We calculated the electron affinity, surface energy and mean nearest-neighbour distance for 12 films that contain nitrogen, using LDA in CP2K, and collected the results in the table that follows.

```
crystal         crystal structure    film  electron affinity (eV)  surface energy (J/m²)  mean nearest-neighbour distance (Å)
GaN(110)              zinc blende   9.7 Å                   4.473                  2.146                               1.8959
AlB2N3(010)                    Cm   4.0 Å                   4.450                  2.492                               1.5299
MgSnN2(11-20)                 R3m   3.4 Å                   4.407                  1.413                               1.9277
CdSiN2(010)                Pna2_1  16.7 Å                   4.374                  2.121                               1.8379
Si3N4(0001)                P6_3/m   5.8 Å                   4.060                  3.027                               1.6483
Al2PN(11-20)                 P3m1   8.7 Å                   3.991                  0.502                               1.9604
AlGa2N3(010)                 Immm   8.3 Å                   3.985                  1.304                               2.0415
GaInSbN(11-20)                R3m   3.9 Å                   3.781                  0.400                               2.0829
GaAlN2(11-20)                P3m1   9.5 Å                   3.640                  2.295                               1.8477
Sc2InN3(010)                 Immm   9.1 Å                   3.323                  1.260                               2.1945
Ca2IN(11-20)                 R-3m   3.8 Å                   2.095                  0.543                               2.4469
AlN(001)                rock salt   6.1 Å                   1.564                  1.674                               1.9896
```

Of all the crystals here, the electron affinity is largest for GaN(110) (4.473 eV) and smallest for AlN(001) (1.564 eV). If you sort by electron affinity, the mean nearest-neighbour distances tend to drop as you go, so a larger electron affinity mostly goes with a smaller mean nearest-neighbour distance. Compare GaN(110) with Si3N4(0001). The electron affinity is larger for GaN(110) (4.473 eV against 4.060 eV), but the mean nearest-neighbour distance of GaN(110) is larger (1.8959 Å against 1.6483 Å). With electron affinities of 4.060 eV and 3.985 eV, Si3N4(0001) and AlGa2N3(010) are practically level, while their mean nearest-neighbour distances, 1.6483 Å and 2.0415 Å, differ clearly.